## Electron affinity and minimum direct gap of films that contain oxygen

For 8 films that contain oxygen, electron affinity and minimum direct gap were calculated with PBE0 using the unnamed code. The results are listed below. Crystal structures were relaxed beforehand with r2SCAN.

| crystal | crystal structure | film | electron affinity (eV) | minimum direct gap (eV) |
|---|---|---|---|---|
| SrBiClO2(100) | Cmcm | 11.4 Å | 3.6 | 3.6 |
| ZrSO(101) | P4/nmm | 9.3 Å | 3.4 | 3.0 |
| KSbO3(10-11) | R-3 | 18.2 Å | 1.3 | 5.0 |
| Zn2SiO4(010) | Pbam | 14.0 Å | 2.4 | 4.6 |
| Sr2GaSbO6(100) | I4/m | 11.0 Å | 4.1 | 3.3 |
| YPO4(110) | I4_1/amd | 4.9 Å | 2.1 | 6.8 |
| CdSnO3(11-20) | R-3 | 11.0 Å | 4.9 | 3.3 |
| NbAlO4(010) | Pbcn | 11.3 Å | 3.3 | 5.1 |

Electron affinity generally runs against minimum direct gap: crystals whose minimum direct gap is larger mostly have a smaller electron affinity. The tendency does not hold for Sr2GaSbO6(100) and ZrSO(101). With minimum direct gap values of 3.3 eV and 3.0 eV, the electron affinity of Sr2GaSbO6(100) is larger: 4.1 eV against 3.4 eV. KSbO3(10-11) (minimum direct gap 5.0 eV, electron affinity 1.3 eV) and NbAlO4(010) (minimum direct gap 5.1 eV, electron affinity 3.3 eV) match closely in minimum direct gap but not in electron affinity.